Sheets that contain tin: computed layer spacing and mean nearest-neighbour distance

The table lists layer spacing and mean nearest-neighbour distance for 18 sheets that contain tin, calculated at the PET-MAD-S 1.6+D3(BJ) level with UPET.

```
crystal                        form  layer spacing (Å)  mean nearest-neighbour distance (Å)
SnO2                       2 layers               4.47                                 2.09
SnO                        2 layers               5.78                                 2.11
SnPb3O4                    2 layers               5.94                                 2.19
SnPbO2                     4 layers               5.06                                 2.25
PtSnS4                     2 layers               5.55                                 2.43
PtSnSe2S2                  3 layers               5.85                                 2.48
Nb2Sn3S10                  2 layers               5.75                                 2.49
Hf2TiSnS8                  2 layers               5.84                                 2.50
TiSn4S10                   2 layers               5.90                                 2.52
SnS2                       4 layers               5.94                                 2.57
Sn3SeS5                    2 layers               5.99                                 2.58
Sn3Se2S4                   2 layers               6.05                                 2.59
ZrPtSn2Se8                 2 layers               6.12                                 2.61
SnSeS                      2 layers               6.10                                 2.62
Sn2Se3S                    3 layers               6.12                                 2.65
HfSnSe4                    2 layers               6.23                                 2.68
Mg2SnBr6                   2 layers               6.34                                 2.71
SnSe2       turned 180°, Se over Se               6.99                                 2.71
```

- SnSe2 has the largest layer spacing in the table (6.99 Å), and SnO2 has the smallest layer spacing (4.47 Å).
- The mean nearest-neighbour distance tends to follow the layer spacing: a larger layer spacing usually comes with a larger mean nearest-neighbour distance.
- The tendency does not hold for SnPb3O4 and Nb2Sn3S10. With a larger layer spacing (5.94 Å against 5.75 Å), SnPb3O4 still has a smaller mean nearest-neighbour distance (2.19 Å against 2.49 Å).
- The mean layer spacing is 5.31 Å for the 4 crystals that contain oxygen and 6.05 Å for all others.